## The volume per atom and density of crystals that contain tellurium compared

For this exercise we take 8 crystals that contain tellurium and tabulate their volume per atom and density, values that were calculated with optB86b-vdW using VASP 6.6.1. The mean atomic mass is fixed by the formula, so it is not among the calculated results.

<table>
<tr><th>crystal</th><th>mean atomic mass (u)</th><th>volume per atom (Å³)</th><th>density (g/cm³)</th></tr>
<tr><td>Sc2Te2Se (R-3m)</td><td>85</td><td>26.9</td><td>5.239</td></tr>
<tr><td>GaInTeSe (P-3m1)</td><td>98</td><td>30.1</td><td>5.396</td></tr>
<tr><td>In2TeSe (R3m)</td><td>109</td><td>32.7</td><td>5.544</td></tr>
<tr><td>ZnTe (rock salt)</td><td>96</td><td>23.5</td><td>6.822</td></tr>
<tr><td>Bi2Te2S (R-3m)</td><td>141</td><td>31.6</td><td>7.422</td></tr>
<tr><td>Bi2Te2Se (R-3m)</td><td>150</td><td>32.6</td><td>7.656</td></tr>
<tr><td>HgTe (P6_3/mmc)</td><td>164</td><td>35.0</td><td>7.786</td></tr>
<tr><td>Pt3TeSe5 (P3m1)</td><td>123</td><td>21.2</td><td>9.628</td></tr>
</table>

The density is highest for Pt3TeSe5, at 9.628 g/cm³, and lowest for Sc2Te2Se, at 5.239 g/cm³. There is a general tendency for the mean atomic mass to be higher in crystals whose density is higher, even if not every pair follows it.

Pt3TeSe5 and Bi2Te2Se go against this tendency. Pt3TeSe5 has the higher density (9.628 g/cm³ against 7.656 g/cm³), yet its mean atomic mass is lower: 123 u against 150 u. Why is Bi2Te2Se less dense than Pt3TeSe5 when its atoms are heavier? The answer is the room those atoms take up. With a volume per atom of 32.6 Å³, against 21.2 Å³ for Pt3TeSe5, the denominator in mean atomic mass over volume per atom grows by more than the numerator, and the density of Bi2Te2Se comes out lower.